Results for crystals that contain oxygen: formation energy, band gap on the k-point mesh and net spin moment per atom outside the frozen 4f shells

For 9 crystals that contain oxygen, formation energy, band gap on the k-point mesh and net spin moment per atom outside the frozen 4f shells were calculated with PBE+U in VASP. The table sums up what came out. Gaps under 0.1 eV are given as zero.

| crystal | structure | formation energy (eV/atom) | gap on the k-point mesh (eV) | net moment per atom, without frozen 4f (μB) |
|---|---|---|---|---|
| BaTbFe3O7 | Cmm2 | -2.411 | 2.8 | 0.42 |
| BaHoFe2O5 | Pmma | -2.605 | 1.5 | 0.00 |
| LiErV3O8 | P3m1 | -2.770 | 1.5 | 0.23 |
| HoV2InO8 | P4/nnc | -2.605 | 1.4 | 0.00 |
| NdV4Mn3O12 | C2/m | -2.528 | 0.5 | 0.20 |
| Ca2TmMn4O8 | Amm2 | -2.481 | 0.0 | 0.02 |
| Ho3Mn2O7 | Cmcm | -3.147 | 0.0 | 0.00 |
| TbCo4Ni3O12 | Im-3 | -1.476 | 0.0 | 0.55 |
| DyCrAgO4 | P4/nmm | -2.253 | 0.0 | 0.29 |

Sorting by net spin moment per atom outside the frozen 4f shells mostly sorts by formation energy as well: crystals with a larger net spin moment per atom outside the frozen 4f shells generally show a higher formation energy. LiErV3O8 and Ca2TmMn4O8 are a case where it does not hold. LiErV3O8 has 0.23 μB for net spin moment per atom outside the frozen 4f shells and Ca2TmMn4O8 has 0.02 μB, yet the formation energy of LiErV3O8 is lower, at -2.770 eV/atom against -2.481 eV/atom. For net spin moment per atom outside the frozen 4f shells, the mean is 0.00 μB across the 3 crystals that contain holmium and 0.29 μB across the others.